## Exercise: electron affinity, minimum direct gap and ionisation energy for films that contain nitrogen

The table lists the electron affinity, minimum direct gap and ionisation energy of 10 films that contain nitrogen. All values were calculated with LDA in CP2K 2026.2. The atomic positions and cells had already been relaxed with PBEsol.

| crystal | crystal structure | film | electron affinity (eV) | minimum direct gap (eV) | ionisation energy (eV) |
|---|---|---|---|---|---|
| SiGeN2O(001) | P2_1 | 14.4 Å | 4.0 | 3.1 | 6.84 |
| Si4PN3O2(110) | – | 9 Å, P at the surface | 4.1 | 1.9 | 5.90 |
| GaInAsN(11-20) | P3m1 | 3.8 Å | 3.8 | 1.8 | 5.50 |
| ZnGeN2(010) | P2_1/c | 6.4 Å | 4.5 | 1.7 | 6.12 |
| Sc2Al3InN6(10-10) | P31m | 4.9 Å | 3.0 | 1.6 | 4.57 |
| AlGa4P2N3(11-20) | R3m | 6.8 Å | 4.2 | 1.2 | 5.49 |
| B2PN(11-20) | P3m1 | 8.6 Å | 4.2 | 0.9 | 4.94 |
| MgGeN2(11-20) | R3m | 9.6 Å | 4.4 | 0.7 | 5.13 |
| ScN(110) | rock salt | 9.5 Å | 3.4 | 0.7 | 3.69 |
| Sc2Al2InN5(100) | C2/m | 8.8 Å | 4.1 | 0.6 | 4.27 |

SiGeN2O(001) has the highest ionisation energy in the table, 6.84 eV. The lowest ionisation energy belongs to ScN(110), with 3.69 eV. Crystals with a larger minimum direct gap mostly have a higher ionisation energy as well. The trend has exceptions. One is Sc2Al3InN6(10-10). Its minimum direct gap is 1.6 eV, above the 0.7 eV of MgGeN2(11-20). But its ionisation energy, 4.57 eV, is lower than the 5.13 eV of MgGeN2(11-20). Split the table in two. The 3 crystals that contain scandium have a mean ionisation energy of 4.18 eV. The rest have 5.70 eV.